For 9 point defects in crystals that contain palladium I calculated the outward shift of the neighbours and maximum shift of a host atom with PBEsol, running the calculations in VASP 6.6.1. The results are in the table that follows.

```
crystal     crystal structure                                                                          defect  mean outward shift of neighbours (Å)  max. shift of a host atom (Å)
PdSeS                  P2_1/c                                              Se-on-S antisite, cell of 24 atoms                                  0.07                           0.07
AuPd                     R-3m         Pd vacancy, +0.75% biaxial strain in the (0001) plane, cell of 31 atoms                                 -0.03                           0.05
FePd                NiAs type                                                    Fe vacancy, cell of 35 atoms                                  0.01                           0.08
La2CuPdSb4              P-4m2                                             La-on-Pd antisite, cell of 32 atoms                                  0.28                           0.70
PdSe                NiAs type                                                    Pd vacancy, cell of 35 atoms                                 -0.04                           0.11
LaPd5                  P6/mmm                                      Pd vacancy (6-fold site), cell of 35 atoms                                 -0.07                           0.17
Al3Pd2                   C2/m  Al-on-Pd antisite, −1.5% biaxial strain in the (11-20) plane, cell of 30 atoms                                  0.05                           0.19
LaPd3              Cu3Au type                                                    La vacancy, cell of 31 atoms                                 -0.10                           0.10
PdTe2                    Pa-3                                             Pd-on-Te antisite, cell of 24 atoms                                 -0.04                           0.38
```

The outward shift of the neighbours ranges from -0.10 Å for the La vacancy in LaPd3 to 0.28 Å for the La-on-Pd antisite in La2CuPdSb4. If I sort the crystals by maximum shift of a host atom, the outward shifts of the neighbours show no clear pattern along the list.